Using SevenNet-l3i5 calculations run in SevenNet 0.13.0, the surface energy and mean nearest-neighbour distance were determined for 10 films that contain tungsten. The results are shown below.

| crystal | crystal structure | film | surface energy (J/m²) | mean nearest-neighbour distance (Å) |
|---|---|---|---|---|
| WMo(100) | Cmmm | 11.0 Å | 4.402 | 2.69 |
| WN(11-20) | WC type | 8.6 Å | 1.718 | 2.12 |
| MnCo2WP2(100) | Pmn2_1 | 5.3 Å | 1.962 | 2.25 |
| VWMoSi6(100) | Fmm2 | 9.1 Å | 1.584 | 2.53 |
| WSiGe(100) | I4mm | 9.8 Å | 2.177 | 2.54 |
| WSi2(001) | I4/mmm | 3.9 Å | 1.195 | 2.57 |
| ReW2(001) | Fmmm | 6.6 Å | 3.201 | 2.67 |
| WP2(010) | Cmc2_1 | 22.4 Å | 0.791 | 2.28 |
| NbWMo(11-20) | P3m1 | 9.0 Å | 2.543 | 2.70 |
| TiW(100) | Cmmm | 6.3 Å | 2.892 | 2.63 |

Of the crystals listed, NbWMo(11-20) has the largest mean nearest-neighbour distance (2.70 Å), while the smallest mean nearest-neighbour distance belongs to WN(11-20) (2.12 Å). On the whole, the surface energy follows the mean nearest-neighbour distance, with crystals of larger mean nearest-neighbour distance mostly showing a higher surface energy. The trend does not hold for every pair. For WSi2(001) the mean nearest-neighbour distance is 2.57 Å, larger than the 2.25 Å of MnCo2WP2(100), but the surface energy of WSi2(001) is 1.195 J/m², which is lower than the 1.962 J/m² found for MnCo2WP2(100). For WMo(100) and NbWMo(11-20), the mean nearest-neighbour distance takes almost the same value (2.69 Å and 2.70 Å), whereas the surface energy clearly does not (4.402 J/m² and 2.543 J/m²).